### Maximum atomic spin moment and formation energy of crystals that contain cobalt: calculated values

The table below lists the maximum atomic spin moment and formation energy of 11 crystals that contain cobalt. All values were calculated with PBEsol in Quantum ESPRESSO 7.5.

| crystal | structure | max. spin moment of an atom (μB) | formation energy (eV/atom) |
|---|---|---|---|
| SrCaCo2O5 | Pmmm | 2.0 | -1.9008 |
| HfCoPtSi2 | Cmme | 0.0 | -0.8174 |
| FeCoP | P-62m | 1.8 | -0.6205 |
| Al3CoPt4 | P3m1 | 1.2 | -0.5238 |
| AlFeCo2 | P4/mmm | 2.7 | -0.2992 |
| Al2Co2Cu | I4/mmm | 1.3 | -0.2537 |
| CoNiPt2 | Pmmm | 2.0 | -0.0943 |
| MnCo3Pt2 | P4/mmm | 2.1 | 0.0175 |
| CoNiCu | P3m1 | 1.7 | 0.0599 |
| CoNiRu2 | P-6m2 | 1.1 | 0.1508 |
| CoNi2Ag3 | Cm | 1.8 | 0.4107 |

Within this table, the maximum atomic spin moment and the formation energy show no clear relation to each other.